For 13 crystals that contain hafnium I give here the density, bulk modulus and transverse speed of sound. The values come from my own calculations with SevenNet-l3i5, run in SevenNet 0.13.0.

```
crystal               density (g/cm³)  bulk modulus (GPa)  transverse speed of sound (km/s)
HfSiGeSnO8 (Pmmm)                6.67              212.57                               3.9
SrCaHf2O6 (Imm2)                 7.14              159.40                               3.5
Hf3Ge3N8 (R-3m)                  8.61              183.67                               3.5
HfTi2WO8 (Pmmm)                  6.94              202.77                               3.4
HfSi3S8 (C2/m)                   3.76               62.38                               3.1
CaHf4Zn2SnO12 (Immm)             7.91              174.54                               3.1
ZrHfGe2O8 (Cm)                   5.75              162.95                               3.0
Hf3CoNiSi3 (Cmc2_1)             10.03              179.49                               2.6
Hf6CoNi3Si6 (Cm)                10.02              177.02                               2.5
HfSi2SnO8 (P2_1)                 3.24               14.60                               2.3
HfSi3Ge2C2 (Pm)                  5.48              116.92                               2.3
HfTaW4 (F-43m)                  16.83              242.03                               2.0
HfCo3 (Cu3Au type)              11.38              177.25                               1.8
```

The highest density in the table belongs to HfTaW4 (16.83 g/cm³), the lowest to HfSi2SnO8 (3.24 g/cm³). On the whole, the bulk modulus is higher where the density is higher. The tendency does not hold for Hf6CoNi3Si6 and HfSiGeSnO8: with 10.02 g/cm³ the density of Hf6CoNi3Si6 is higher than the 6.67 g/cm³ of HfSiGeSnO8, while the bulk modulus of Hf6CoNi3Si6, 177.02 GPa, is lower than that of HfSiGeSnO8, 212.57 GPa. A mean density of 10.48 g/cm³ for the 3 crystals that contain cobalt stands against a mean of 7.23 g/cm³ for all others.